# Density of states near the Fermi level, energy above the bulk, work function and layer spacing of sheets that contain selenium

The rows hold 9 sheets that contain selenium. Their density of states near the Fermi level, energy above the bulk, work function and layer spacing are calculated values, obtained with PBE+D3(BJ) in VASP.

| crystal | form | DOS within 0.2 eV of the Fermi level (states/eV per atom) | energy above the bulk (J/m²) | work function (eV) | layer spacing (Å) |
|---|---|---|---|---|---|
| ZrSnSe4 | 4 layers | 0.3 | 0.42 | 5.83 | 6.014 |
| ZrTiSn2Se8 | 2 layers | 0.2 | 0.42 | 5.72 | 6.049 |
| TaSnSeS3 | 2 layers | 0.4 | 0.42 | 5.41 | 5.791 |
| NbSn2Se6 | 2 layers | 0.2 | 0.40 | 5.39 | 5.991 |
| TiSe2 | 3 layers | 0.3 | 0.60 | 5.35 | 5.925 |
| TaSnSe4 | 3 layers | 0.4 | 0.47 | 5.30 | 5.936 |
| NbSbSe4 | 2 layers | 0.2 | 0.45 | 5.24 | 5.876 |
| TiTaSe2S2 | 2 layers | 0.4 | 0.58 | 5.09 | 5.915 |
| NiSe | 4 layers | 1.2 | 0.88 | 4.85 | 5.178 |

Crystals with a larger layer spacing tend to have a larger work function. One exception is TaSnSe4. Its layer spacing is larger than that of TaSnSeS3, 5.936 Å against 5.791 Å. Yet its work function is smaller, 5.30 eV against 5.41 eV. No crystal in the table exceeds ZrTiSn2Se8 in layer spacing, at 6.049 Å. None falls below NiSe, at 5.178 Å.